**Calculated band gaps of crystals of space group I-4**

The table lists the band gaps of 10 crystals of space group I-4, calculated with HSE06@PBE in GPAW 26.7.0. All calculations start from geometries previously relaxed with LDA. The mean atomic mass requires no calculation beyond the formula and is given for reference.

```json
[
  {"crystal": "Zr2SiGeO8", "band gap (eV)": 6.322, "mean atomic mass (u)": 34.26},
  {"crystal": "Si5GeN8", "band gap (eV)": 5.259, "mean atomic mass (u)": 23.22},
  {"crystal": "Al2CdS4", "band gap (eV)": 4.147, "mean atomic mass (u)": 42.09},
  {"crystal": "ZnAlGaS4", "band gap (eV)": 4.053, "mean atomic mass (u)": 41.48},
  {"crystal": "ZnAlInS4", "band gap (eV)": 3.402, "mean atomic mass (u)": 47.92},
  {"crystal": "Ga2CdS4", "band gap (eV)": 3.394, "mean atomic mass (u)": 54.30},
  {"crystal": "Hf5SiN8", "band gap (eV)": 2.696, "mean atomic mass (u)": 73.76},
  {"crystal": "Ga5As4P", "band gap (eV)": 1.772, "mean atomic mass (u)": 67.93},
  {"crystal": "ZnIn2Te4", "band gap (eV)": 1.658, "mean atomic mass (u)": 115.06},
  {"crystal": "ZnAlBiS4", "band gap (eV)": 1.637, "mean atomic mass (u)": 61.37}
]
```

Among the crystals listed, Zr2SiGeO8 has the largest band gap (6.322 eV) and ZnAlBiS4 the smallest (1.637 eV). A larger band gap is, for the most part, accompanied by a lower mean atomic mass. The tendency does not hold for Hf5SiN8 and ZnAlBiS4. Although Hf5SiN8 has a larger band gap (2.696 eV, against 1.637 eV for ZnAlBiS4), its mean atomic mass of 73.76 u is higher than the 61.37 u of ZnAlBiS4. A mean band gap of 4.759 eV is found for the 3 entries that contain silicon, as against 2.866 eV for the others.